Using VASP with LDA, the densities of states near the Fermi level were calculated for 18 crystals that contain nickel, and the results are gathered in the table. All calculations start from structures that had already been relaxed with PBEsol. The mean atomic mass in the table requires no calculation, since it follows from the formula.

```
crystal,structure,mean atomic mass (u),DOS within 0.2 eV of the Fermi level (states/eV per atom)
Ni2SiGe,P2_1/m,54.5,0.262
Ni5PtSi3,Amm2,63.6,0.263
Ni2PdIrSi2Ge2,Pm,77.2,0.300
Mn2Ni3Cu3,P4mm,59.6,0.385
NiAg2Sn,P4/nmm,98.3,0.453
Ni3Pd3Sn2,Pmm2,91.6,0.542
Ga2Ni2N,P4/mmm,54.2,0.552
CaNi2Si,P6_3/mmc,46.4,0.554
NiWSi4,F222,59.1,0.682
HfCoNiSi2,I-4m2,70.5,0.749
Al2CoNi,P2_1,42.9,0.760
NiRu3,Immm,90.5,1.117
V4Ni4N,Imm2,50.3,1.141
FeCo2Ni3,P4mm,58.3,1.184
Cr3Fe3Ni2C2,P-4m2,46.5,1.277
CoNi3,R-3m,58.8,1.278
Fe4Ni3,C2/m,57.1,1.289
Ni5Pd3,Pm,76.6,2.017
```

We find no consistent pattern linking the mean atomic mass to the density of states near the Fermi level in this table. Ni2PdIrSi2Ge2 and Ni5Pd3 have nearly the same mean atomic mass (77.2 u and 76.6 u), yet their density of states near the Fermi level values differ clearly, at 0.300 states/eV per atom and 2.017 states/eV per atom.